Below are 7 crystals of space group P4/mmm that contain hydrogen with their density and lattice parameter a, calculated with PBEsol using the unnamed code. The mean atomic mass comes straight from the formula, not from the calculations.

\begin{tabular}{lrrr}
\hline
crystal & density (g/cm³) & a (Å) & mean atomic mass (u) \\
\hline
Ca2AsH & 3.053 & 4.7030 & 39.02 \\
K2HF & 2.052 & 3.8337 & 24.55 \\
Cd2AsH & 7.001 & 4.3577 & 75.19 \\
Zn2AsH & 6.172 & 3.9279 & 51.67 \\
RbFeH4 & 3.661 & 3.4195 & 24.22 \\
CaCdAsH & 4.886 & 4.5415 & 57.10 \\
Mg2AsH & 3.214 & 4.2177 & 31.13 \\
\hline
\end{tabular}

The largest lattice parameter a belongs to Ca2AsH (4.7030 Å), the smallest lattice parameter a to RbFeH4 (3.4195 Å). Crystals with a larger lattice parameter a tend to have a higher mean atomic mass as well. Ca2AsH and Cd2AsH go against this. Ca2AsH has the larger lattice parameter a (4.7030 Å against 4.3577 Å), yet its mean atomic mass is lower (39.02 u against 75.19 u).